# Crystals that contain tantalum: density of states near the Fermi level, density and mean nearest-neighbour distance

This table covers 9 crystals that contain tantalum. The columns give density of states near the Fermi level, density and mean nearest-neighbour distance, calculated with LDA in GPAW 26.7.0. The mean atomic mass is not a calculated result. It follows from the formula.

```
crystal,structure,DOS within 0.2 eV of the Fermi level (states/eV per atom),density (g/cm³),mean atomic mass (u),mean nearest-neighbour distance (Å)
Ta3SiB2,P-3m1,0.371,12.468,99,2.2954
TaGe,rock salt,0.604,12.255,127,2.5803
Ta2Si,antifluorite,0.659,12.313,130,2.5753
TaMoCN,Pmm2,0.115,12.333,76,2.1799
TaAs,WC type,0.142,12.725,128,2.5863
Ta3Au,Pm-3n,1.379,18.064,185,2.6473
TaCo2,cubic Laves,1.504,13.874,100,2.4638
TiTa2NbC4,Cmmm,0.323,10.890,69,2.1791
TaNbMoC2,R3m,0.503,10.989,79,2.1301
```

The mean nearest-neighbour distance is largest for Ta3Au (2.6473 Å) and smallest for TaNbMoC2 (2.1301 Å). Where the mean atomic mass is higher, the mean nearest-neighbour distance is mostly larger too. Ta2Si does not follow this. Its mean atomic mass is higher than that of TaGe, 130 u against 127 u. Yet its mean nearest-neighbour distance is smaller: 2.5753 Å against 2.5803 Å.